We calculated net spin moments per atom for 12 crystals of space group P4/mmm. The method was r2SCAN and the program was VASP. The results are collected in the table below. The atomic positions and cell shapes had already been relaxed with PBEsol. The present calculations start from those structures. The mean atomic mass is not a calculated result. It follows directly from the formula of each crystal.

```
crystal	mean atomic mass (u)	net moment per atom (μB)
Co2RhRu	80.46	1.279
MnFePb2O6	62.12	0.705
MnAg3	94.64	0.000
Mn5CdTe	73.53	0.000
BaRu3Pb2O9	66.60	0.414
ZnCoPb2S4	83.37	0.256
SrFeO2	43.87	0.869
Fe9CoPd2	64.53	2.306
Mn5CdS	59.88	0.000
CoNi	58.81	1.269
Ti2CrAl12Mo	35.47	0.129
Mn5CdSe	66.58	0.000
```

The net spin moment per atom does not follow the mean atomic mass in any obvious way. Neither one rises or falls with the other across the table. Mn5CdS and CoNi have nearly the same mean atomic mass, 59.88 u and 58.81 u. Their values of net spin moment per atom, however, differ clearly: 0.000 μB against 1.269 μB. It helps to look at a subset. Among the crystals, 4 contain cobalt. Their mean net spin moment per atom is 1.277 μB, against 0.265 μB for the remaining ones.